### Computed density and band gap of crystals that contain germanium

optB88-vdW calculations in SIESTA gave the density and band gap listed here for 8 crystals that contain germanium. The mean atomic mass was not calculated but followed from the formula.

```
crystal            density (g/cm³)  mean atomic mass (u)  band gap (eV)
NiIrGe (Pmn2_1)               13.0                 107.8           0.00
Pt4SiGe3 (Pm)                 12.6                 128.3           0.00
Ni2SiGe (P2_1/m)               6.9                  54.5           0.00
Hf2TiGeO8 (P2)                 6.5                  50.5           3.04
Ge3N4 (I-43d)                  5.5                  39.1           1.39
ZnGeN2 (P-6m2)                 5.1                  41.5           0.00
Mg4SiGe2SnN8 (P1)              4.2                  31.3           2.40
SiGeO4 (P-3m1)                 2.3                  27.5           3.05
```

Where the band gap was larger, the mean atomic mass was mostly lower. The comparison of Hf2TiGeO8 with Ge3N4 ran the other way. With 3.04 eV against 1.39 eV, Hf2TiGeO8 had the larger band gap, yet its mean atomic mass of 50.5 u was higher than the 39.1 u of Ge3N4.